For 12 films with (001) faces, the table reports the mean nearest-neighbour distance and surface energy, computed at the PET-OMat-S level in UPET 0.3.1.

```
crystal        crystal structure    film  mean nearest-neighbour distance (Å)  surface energy (J/m²)
GeTe(001)                   Pnma   6.4 Å                                2.702                  0.333
SiO2(001)                 rutile  12.1 Å                                1.733                  2.545
V(001)                       bcc   5.9 Å                                2.521                  2.460
Sc3Ga2N5(001)               C2/m   4.9 Å                                2.018                  1.731
Sc2AlN3(001)                Cmcm   6.5 Å                                2.079                  1.048
CuAuSn(001)               I4/mmm  12.8 Å                                2.751                  0.629
PdSbS(001)                 P2_13   6.3 Å                                2.463                  0.409
HfGe2(001)                  Cmcm   9.4 Å                                2.661                  1.169
ZrGe(001)              rock salt  10.8 Å                                2.699                  0.886
Ti4NbN5(001)                Immm   7.6 Å                                2.021                  2.534
HfO2(001)                 rutile   8.0 Å                                2.003                  1.972
Ta2VC3(001)                 Immm   9.2 Å                                2.138                  2.947
```

The surface energy ranges from 0.333 J/m² for GeTe(001) to 2.947 J/m² for Ta2VC3(001). As a tendency, the surface energy is lower for crystals whose mean nearest-neighbour distance is larger. One case that departs from this is Ta2VC3(001), whose mean nearest-neighbour distance of 2.138 Å exceeds the 2.003 Å of HfO2(001), while its surface energy of 2.947 J/m² is higher than the 1.972 J/m² of HfO2(001). Another exception is found for V(001) and Sc2AlN3(001). Of the two, V(001) has the larger mean nearest-neighbour distance, at 2.521 Å against 2.079 Å, while its surface energy (2.460 J/m²) is higher than that of Sc2AlN3(001) (1.048 J/m²).